# Maximum atomic spin moments of crystals that contain sulfur

In this section we compare 9 crystals that contain sulfur. With PBEsol in Quantum ESPRESSO, we calculate their maximum atomic spin moments, which the table lists. For the geometry, we rely on a prior relaxation with PBE. Unlike the other columns, the mean atomic mass is not a calculated result but follows from the formula.

| crystal | structure | mean atomic mass (u) | max. spin moment of an atom (μB) |
|---|---|---|---|
| V2S5 | Cmmm | 37.5 | 0.497 |
| CoPtSeS | P-6m2 | 91.3 | 0.001 |
| ZnCr2S4 | spinel | 42.5 | 2.701 |
| Cr2CdS4 | spinel | 49.2 | 2.740 |
| Cr2HgS4 | spinel | 61.8 | 2.727 |
| ScCo2CuS4 | P4/mmm | 44.3 | 0.549 |
| TiS | zinc blende | 40.0 | 0.455 |
| CaZnCr4S8 | F-43m | 40.7 | 2.730 |
| TlCo2S2 | I4/mmm | 77.3 | 0.821 |

Of all the crystals here, Cr2CdS4 shows the largest maximum atomic spin moment, at 2.740 μB, while CoPtSeS shows the smallest maximum atomic spin moment, at 0.001 μB. We find no clear connection between the maximum atomic spin moment and the mean atomic mass of these crystals. The 4 crystals that contain chromium have a mean maximum atomic spin moment of 2.724 μB, while the others average 0.465 μB.